The table lists the defect formation energy and gap between filled and empty levels of 14 chlorine vacancies, calculated with r2SCAN in VASP 6.6.1.

```
crystal     crystal structure                                             defect  defect formation energy (eV)  gap between filled and empty levels (eV)
YH2Cl                  P6/mmm                       Cl vacancy, cell of 31 atoms                           4.8                                     0.000
AgCl                rock salt                       Cl vacancy, cell of 31 atoms                           1.0                                     0.000
Zr4BrN4Cl3                  –  Cl vacancy (site 1 of 2), sheet, cell of 35 atoms                           4.4                                     0.159
Cu2WP2Cl2                   –                Cl vacancy, sheet, cell of 27 atoms                           3.0                                     0.255
CsRbNi2Cl6              P-6m2         Cl vacancy (site 2 of 2), cell of 29 atoms                           2.6                                     0.520
Na3BrCl2               I4/mmm                       Cl vacancy, cell of 29 atoms                           4.9                                     0.594
ThCs2Cl6                P-3m1                       Cl vacancy, cell of 26 atoms                           4.6                                     0.599
CdCl2                       –                Cl vacancy, sheet, cell of 35 atoms                           3.7                                     0.802
CsSrCl3                  Cmcm         Cl vacancy (5-fold site), cell of 29 atoms                           4.9                                     0.828
Ba3CaCl4F4               I4mm        Cl vacancy (13-fold site), cell of 23 atoms                           4.9                                     0.835
CaCl2O4                     –                Cl vacancy, sheet, cell of 27 atoms                           0.9                                     1.177
K2PtCl4                P4/mmm                       Cl vacancy, cell of 27 atoms                           3.0                                     1.377
Cs2PtCl3F3               Fmm2         Cl vacancy (site 2 of 2), cell of 35 atoms                           2.0                                     1.716
AlCl3                       –                Cl vacancy, sheet, cell of 31 atoms                           1.8                                     1.825
```

Across these crystals, the defect formation energy varies without a clear dependence on the gap between filled and empty levels. The energies refer to neutral defects and to atoms taken from or returned to the pure elements.